**Computed density and mean nearest-neighbour distance of crystals that contain chromium**

Calculations with SevenNet-l3i5 in SevenNet 0.13.0 gave the density and mean nearest-neighbour distance of 9 crystals that contain chromium, which are listed in the table. No calculation was needed for the mean atomic mass, which followed from the formula. Whether every crystal in this data set can be made was not shown by these calculations. Some are known only on paper.

```
crystal    structure  density (g/cm³)  mean nearest-neighbour distance (Å)  mean atomic mass (u)
Cr2MoSn6        C222              8.2                                 2.93                   101
NaCrSe2         R-3m              4.6                                 2.68                    58
V3Cr           Fm-3m              6.6                                 2.56                    51
CrAs       NiAs type              6.5                                 2.54                    63
Cr5Te5S3          Cm              5.6                                 2.48                    76
KNa2CrF6       Fm-3m              2.5                                 2.23                    25
Lu2VCrO6      P4/mmm              8.0                                 2.07                    55
La2CrNiO6        R-3              6.7                                 2.04                    48
CrB         I4_1/amd              6.2                                 1.97                    31
```

In most pairs of crystals, the one with the larger mean nearest-neighbour distance also had the higher mean atomic mass. NaCrSe2 and Cr5Te5S3 did not fit this. The mean nearest-neighbour distance of NaCrSe2 was larger (2.68 Å against 2.48 Å), but its mean atomic mass, 58 u, was lower than the 76 u of Cr5Te5S3. KNa2CrF6 compared with La2CrNiO6 is an exception too. Although the mean nearest-neighbour distance of KNa2CrF6 is larger (2.23 Å against 2.04 Å), its mean atomic mass is lower: 25 u against 48 u. Of all entries, Cr2MoSn6 had the largest mean nearest-neighbour distance, at 2.93 Å, and CrB the smallest, at 1.97 Å.